Computed defect formation energy, maximum atomic spin moment and maximum shift of a host atom of selected point defects in crystals that contain aluminium

For 11 point defects in crystals that contain aluminium, the defect formation energy, maximum atomic spin moment and maximum shift of a host atom were calculated with r2SCAN, using the unnamed code, and are listed in the table.

| crystal | crystal structure | defect | defect formation energy (eV) | max. spin moment of an atom (μB) | max. shift of a host atom (Å) |
|---|---|---|---|---|---|
| Na7Al3O8 | P-1 | Na vacancy (site 7 of 7), cell of 35 atoms | 3.724 | 0.17 | 0.28 |
| Al3GaO6 | Cm | Al vacancy (site 2 of 3), cell of 29 atoms | 12.729 | 0.74 | 0.15 |
| AlGaPN | P3m1 | P interstitial, +0.8% biaxial strain in the (0001) plane, cell of 33 atoms | 2.459 | 0.10 | 1.01 |
| Al2CoO4 | spinel | Co vacancy, cell of 55 atoms | 3.600 | 2.59 | 0.08 |
| Sc2AlGaO6 | R3 | Sc vacancy (site 2 of 2), cell of 39 atoms | 13.352 | 0.59 | 0.20 |
| AlGa2InAs4 | P-4m2 | As vacancy (next to 2 Ga and 2 In), cell of 63 atoms | 2.930 | 0.08 | 0.56 |
| AlGa3In2N6 | P3m1 | In vacancy (site 1 of 2), cell of 35 atoms | 5.828 | 0.58 | 0.18 |
| BaAl2B2O7 | R32 | Ba vacancy, cell of 47 atoms | 11.215 | 0.16 | 0.13 |
| Al3BN4 | Cmc2_1 | Al interstitial, cell of 33 atoms | 5.935 | 0.16 | 0.93 |
| LaYAl2O6 | R32 | Al vacancy, cell of 39 atoms | 12.840 | 0.53 | 0.59 |
| Al2GaInO6 | R3 | In vacancy, cell of 39 atoms | 8.415 | 0.61 | 0.24 |

In most cases, a crystal whose maximum shift of a host atom is larger has a smaller maximum atomic spin moment. Compare the In vacancy in Al2GaInO6 with the Ba vacancy in BaAl2B2O7: the maximum shift of a host atom is 0.24 Å for the In vacancy in Al2GaInO6 and 0.13 Å for the Ba vacancy in BaAl2B2O7, so the In vacancy in Al2GaInO6 has the larger maximum shift of a host atom. Its maximum atomic spin moment, however, is larger, 0.61 μB against 0.16 μB. The Al interstitial in Al3BN4 and the As vacancy in AlGa2InAs4 likewise depart from the pattern. The maximum shift of a host atom is larger for the Al interstitial in Al3BN4 (0.93 Å) than for the As vacancy in AlGa2InAs4 (0.56 Å), whereas the maximum atomic spin moment is larger for the Al interstitial in Al3BN4 (0.16 μB) than for the As vacancy in AlGa2InAs4 (0.08 μB). The maximum atomic spin moment is largest for the Co vacancy in Al2CoO4 and smallest for the As vacancy in AlGa2InAs4, with values of 2.59 μB and 0.08 μB.

Defect energies are given for neutral defects, with atoms exchanged with the pure elements.